Density of states near the Fermi level, mean nearest-neighbour distance and surface energy of films with (100) faces

The table lists density of states near the Fermi level, mean nearest-neighbour distance and surface energy for 12 films with (100) faces. All values were calculated with PBE in SIESTA.

| crystal | crystal structure | film | DOS within 0.2 eV of the Fermi level (states/eV per atom) | mean nearest-neighbour distance (Å) | surface energy (J/m²) |
|---|---|---|---|---|---|
| TaVN2(100) | Imm2 | 4.3 Å | 1.089 | 2.035 | 3.263 |
| HfTiN(100) | Cmmm | 13.9 Å | 0.632 | 2.134 | 2.220 |
| NiGe(100) | Pnma | 13.3 Å | 0.495 | 2.383 | 1.851 |
| NiPtSi2(100) | Pmn2_1 | 10.6 Å | 0.379 | 2.337 | 1.710 |
| RhIrO4(100) | Cmmm | 9.6 Å | 0.712 | 1.960 | 1.671 |
| Al4CuRh(100) | I422 | 6.0 Å | 0.607 | 2.494 | 1.631 |
| AlNi2As(100) | Pmn2_1 | 7.0 Å | 0.541 | 2.351 | 1.548 |
| TiCd(100) | P4/nmm | 7.2 Å | 1.378 | 2.797 | 1.517 |
| Ni2Ge(100) | Pnma | 10.3 Å | 0.673 | 2.384 | 1.485 |
| SrCu2O3(100) | Cmmm | 6.0 Å | 0.719 | 2.039 | 0.908 |
| Ba4Sr(100) | I4/m | 10.8 Å | 0.861 | 4.091 | 0.605 |
| TiNbO4(100) | Cmmm | 6.6 Å | 0.476 | 1.918 | 0.518 |

The density of states near the Fermi level ranges from 0.379 states/eV per atom for NiPtSi2(100) to 1.378 states/eV per atom for TiCd(100). In these data, the mean nearest-neighbour distance does not follow the density of states near the Fermi level in any clear way. For the 4 crystals that contain nickel, the mean density of states near the Fermi level is 0.522 states/eV per atom. For the rest it is 0.809 states/eV per atom.